This table holds gap between filled and empty levels and maximum atomic spin moment of 10 point defects in crystals that contain silicon, all worked out by calculation in the unnamed code with r2SCAN. Crystal structures were relaxed with PBEsol before these calculations.

```
crystal    crystal structure                                      defect  gap between filled and empty levels (eV)  max. spin moment of an atom (μB)
Si2CO6                    C2                                      25% Sb                                      0.92                              0.17
Hf2SiGeO8              I-4m2  Hf vacancy (site 2 of 2), cell of 47 atoms                                      0.00                              0.36
ZnSiO3                    Cm  Si vacancy (5-fold site), cell of 29 atoms                                      0.00                              0.53
SiGeO4                    C2                  Ga-doped, cell of 36 atoms                                      0.03                              0.19
Si3N4                  I-43d                 N vacancy, cell of 55 atoms                                      0.00                              0.05
SiGeSnN4                  Pm                  Bi-doped, cell of 28 atoms                                      0.02                              0.23
LuScSi2O7                 C2                Si vacancy, cell of 32 atoms                                      1.17                              0.93
HfSiO4                I4_1/a                Si vacancy, cell of 23 atoms                                      1.25                              0.72
Si3CO8                    C2                  In-doped, cell of 48 atoms                                      0.03                              0.19
SiGe5N8                   Pm  Ge vacancy (site 5 of 5), cell of 27 atoms                                      0.00                              0.74
```

There is no clear relation between the maximum atomic spin moment and the gap between filled and empty levels in this table. Mean gap between filled and empty levels: 0.01 eV for the 4 crystals that contain germanium, 0.56 eV for the rest.